Computed maximum atomic spin moment and density of states near the Fermi level across point defects in crystals that contain iron

This table collects 9 point defects in crystals that contain iron. Their maximum atomic spin moment and density of states near the Fermi level were calculated with GPAW 26.7.0 with local orbitals at the PBEsol level.

| crystal | crystal structure | defect | max. spin moment of an atom (μB) | DOS within 0.4 eV of the Fermi level (states/eV per atom) |
|---|---|---|---|---|
| Fe2CoPt | P-6m2 | 25% Al | 2.5 | 1.209 |
| FeCo2 | P-3m1 | 11.1% Pt | 2.3 | 1.206 |
| FeCo2Si | Heusler | Rh-doped, cell of 32 atoms | 2.6 | 1.089 |
| Fe2B | I4/mcm | Fe-on-B antisite, cell of 24 atoms | 1.6 | 1.018 |
| Fe | bcc | Re-doped, cell of 32 atoms | 2.3 | 0.896 |
| FeCo | CsCl type | Pt-doped, cell of 32 atoms | 2.6 | 0.788 |
| Fe2O3 | R-3c | Pb-doped, cell of 40 atoms | 3.4 | 0.765 |
| Fe2TeO6 | P4_2/mnm | 8.33% P | 2.7 | 0.540 |
| AlFe2O4 | spinel | Ge-doped, cell of 28 atoms | 3.7 | 0.431 |

The density of states near the Fermi level spans from 0.431 states/eV per atom for Ge-doped AlFe2O4 up to 1.209 states/eV per atom for Fe2CoPt with 25% Al. On the whole, maximum atomic spin moment and density of states near the Fermi level move in opposite directions here: a larger maximum atomic spin moment usually comes with a lower density of states near the Fermi level.

An example that goes the other way: the maximum atomic spin moment of Fe2CoPt with 25% Al (2.5 μB) is larger than that of the Fe-on-B antisite in Fe2B (1.6 μB), and still Fe2CoPt with 25% Al has a higher density of states near the Fermi level, 1.209 states/eV per atom compared with 1.018 states/eV per atom. If you split the table, the 3 crystals that contain oxygen come to a mean density of states near the Fermi level of 0.579 states/eV per atom, compared with 1.034 states/eV per atom for the rest.